Calculations with G0W0@PBEsol, performed in VASP 6.6.1, provide the minimum direct gaps of the 16 crystals that contain gallium shown below. The geometries come from an earlier relaxation with PBE. Unlike the other columns, the mean atomic mass is derived from the formula rather than from the calculations.

| crystal | structure | minimum direct gap (eV) | mean atomic mass (u) |
|---|---|---|---|
| Al5GaN6 | P31m | 5.1 | 24 |
| Al2GaN3 | P3m1 | 4.4 | 28 |
| AlGa3O6 | Cm | 4.5 | 33 |
| GaBP2 | P-4m2 | 1.4 | 36 |
| ScAl2GaS6 | R3 | 2.9 | 36 |
| GaInBN3 | P3m1 | 1.6 | 40 |
| YScGaN3 | P3m1 | 2.7 | 41 |
| YScGa4N6 | Cm | 3.6 | 41 |
| Al3GaAs2P2 | Fmm2 | 2.1 | 45 |
| GaP | wurtzite | 2.0 | 50 |
| GaInN2 | P-4m2 | 0.8 | 53 |
| Ga4AsP3 | Amm2 | 1.8 | 56 |
| AlGa2As2P | Imm2 | 1.9 | 58 |
| Ga2AsP | P-4m2 | 1.5 | 61 |
| AlGa2As3 | Imm2 | 1.4 | 65 |
| GaAlSb2 | R3m | 0.5 | 85 |

Values of the minimum direct gap extend from 5.1 eV in the case of Al5GaN6 to 0.5 eV in the case of GaAlSb2. Across the table, the mean atomic mass is usually lower where the minimum direct gap is larger. Compared with GaBP2, GaP has a larger minimum direct gap (2.0 eV versus 1.4 eV) but a higher mean atomic mass (50 u versus 36 u), contrary to the general pattern. The comparison of Al3GaAs2P2 with GaInBN3 also runs against the tendency. With a minimum direct gap of 2.1 eV, compared with 1.6 eV for GaInBN3, Al3GaAs2P2 has the larger minimum direct gap of the two, but its mean atomic mass is higher: 45 u against 40 u.